### The density and volume per atom of crystals that contain bismuth

Calculations with PBE+D3(BJ) in GPAW yield the density and volume per atom of the 8 crystals that contain bismuth in the table. The mean atomic mass comes from the formula, not from the calculations.

```
crystal,density (g/cm³),mean atomic mass (u),volume per atom (Å³)
Bi2Te (P-3m1),9.1,182,33.3
BiI (P6_3/mmc),6.1,168,46.1
Bi2Sb4Te9 (P-3m1),7.1,137,32.0
BiSbSe2 (P3m1),7.3,122,27.9
Bi2Se2S (R-3m),7.4,122,27.1
Bi2S3 (Pnma),7.0,103,24.2
VBiSe2O2 (P-6m2),7.5,75,16.5
LiBiS2 (P4/mmm),5.5,70,21.0
```

As a tendency, crystals whose volume per atom is larger also have a higher mean atomic mass. The tendency does not hold for BiI and Bi2Te: the volume per atom of BiI is larger (46.1 Å³ against 33.3 Å³), but its mean atomic mass, 168 u, is lower than that of Bi2Te, 182 u. No crystal in the table exceeds the volume per atom of BiI (46.1 Å³), and none falls below that of VBiSe2O2 (16.5 Å³).